# Sheets that contain sulfur: energy above the bulk and density of states near the Fermi level

Each row of the table is one of 7 sheets that contain sulfur. The columns give the energy above the bulk and density of states near the Fermi level. These are results of PBE+D3(BJ) calculations in VASP.

```
crystal             form  energy above the bulk (J/m²)  DOS within 0.2 eV of the Fermi level (states/eV per atom)
GeSeS           3 layers                         0.385                                                       0.12
CdSnS3          2 layers                         0.482                                                       0.26
MoSnSe2S2       2 layers                         0.499                                                       0.34
NbMo2Se3S3      2 layers                         0.629                                                       0.44
VPtSe3S     single layer                         0.591                                                       0.44
Nb2WMoS8        2 layers                         0.620                                                       0.48
TaPtSeS3    single layer                         0.507                                                       0.65
```

The density of states near the Fermi level ranges from 0.12 states/eV per atom for GeSeS to 0.65 states/eV per atom for TaPtSeS3. As a rule, a higher energy above the bulk goes with a higher density of states near the Fermi level in this table. Not every pair follows the trend. For NbMo2Se3S3, the energy above the bulk is 0.629 J/m² and the density of states near the Fermi level is 0.44 states/eV per atom. For TaPtSeS3, they are 0.507 J/m² and 0.65 states/eV per atom. So NbMo2Se3S3 has the higher energy above the bulk but the lower density of states near the Fermi level. Compare MoSnSe2S2 with TaPtSeS3. The energy above the bulk is almost equal, 0.499 J/m² against 0.507 J/m². The density of states near the Fermi level is not, 0.34 states/eV per atom against 0.65 states/eV per atom.